## Hydrogen-doped crystals: distance to the site's neighbours, change in volume per atom and maximum atomic spin moment

We report here the distance to the site's neighbours, change in volume per atom and maximum atomic spin moment of 9 hydrogen-doped crystals, as calculated at the r2SCAN level in the unnamed plane-wave code.

| crystal | crystal structure | defect | mean distance to neighbours (Å) | change in volume (%) | max. spin moment of an atom (μB) |
|---|---|---|---|---|---|
| ThO2 | fluorite | H-doped, cell of 24 atoms | 2.45 | 0.033 | 0.048 |
| La4Zr3HfO14 | R-3m | H-doped, cell of 44 atoms | 2.16 | -0.333 | 0.090 |
| MgAl2O4 | Cmcm | H-doped, cell of 70 atoms | 2.01 | 0.648 | 0.096 |
| SiO2 | P4_12_12 | H-doped, cell of 48 atoms | 1.90 | 2.957 | 0.144 |
| Ca2SiO4 | I4/mmm | H-doped, cell of 35 atoms | 1.84 | 1.065 | 0.107 |
| BeO | wurtzite | H-doped, cell of 72 atoms | 1.77 | 0.436 | 0.078 |
| Si2N2O | Cmc2_1 | H-doped, cell of 60 atoms | 1.72 | 0.780 | 0.115 |
| GeNi2O4 | spinel | H-doped, cell of 28 atoms | 1.58 | 0.285 | 1.683 |
| ZrSiO4 | I4_1/amd | H-doped, cell of 36 atoms | 1.48 | 0.914 | 0.219 |

Of the crystals considered, H-doped ThO2 has the largest distance to the site's neighbours, at 2.45 Å, whereas H-doped ZrSiO4, at 1.48 Å, has the smallest. In general, the distance to the site's neighbours tends to be smaller where the maximum atomic spin moment is larger.

This tendency is not without exceptions. H-doped MgAl2O4 has a larger maximum atomic spin moment than H-doped BeO (0.096 μB against 0.078 μB), yet its distance to the site's neighbours is larger (2.01 Å against 1.77 Å). The 4 crystals that contain silicon have a mean distance to the site's neighbours of 1.73 Å, compared with 1.99 Å for the remainder.